### A table of electron affinity, ionisation energy and band gap for films that contain cadmium

Below are the electron affinity, ionisation energy and band gap of 11 films that contain cadmium. All values were calculated with PBE in PySCF. Before these calculations, the structures were relaxed with a different method, PBEsol.

\begin{tabular}{lrrrrr}
\hline
crystal & crystal structure & film & electron affinity (eV) & ionisation energy (eV) & band gap (eV) \\
\hline
CdS(11-20) & – & 8 Å, S at the surface & 4.1 & 6.05 & 1.99 \\
HgCdSe2(11-20) & P3m1 & 4.3 Å & 3.6 & 5.58 & 1.96 \\
CdHgS2(11-20) & R3m & 4.1 Å & 4.0 & 5.74 & 1.69 \\
CdSe(110) & zinc blende & 10.7 Å & 4.2 & 5.58 & 1.35 \\
ZnCdHgSe3(11-20) & P3m1 & 6.3 Å & 4.2 & 5.54 & 1.34 \\
CdTe(110) & zinc blende & 13.9 Å & 3.9 & 5.20 & 1.33 \\
Cd2PCl(11-20) & P3m1 & 6.5 Å & 4.1 & 5.39 & 1.27 \\
Ba2CdAs2(100) & Cmc2\_1 & 9.1 Å & 2.8 & 3.39 & 0.55 \\
CdHg2Te2Se(010) & – & 14 Å, Se at the surface & 4.6 & 5.12 & 0.53 \\
CdAs(010) & Pbca & 11.7 Å & 4.1 & 4.59 & 0.48 \\
CdHg2Te2S(010) & – & 14 Å, S at the surface & 4.9 & 5.18 & 0.28 \\
\hline
\end{tabular}

As a tendency, the ionisation energy increases with the band gap, so crystals with a larger band gap mostly show a higher ionisation energy. An exception is Ba2CdAs2(100), whose band gap of 0.55 eV is larger than that of CdHg2Te2S(010) (0.28 eV), while its ionisation energy, 3.39 eV, is lower than that of CdHg2Te2S(010), 5.18 eV. Among these crystals, the ionisation energy is highest for CdS(11-20) (6.05 eV) and lowest for Ba2CdAs2(100) (3.39 eV).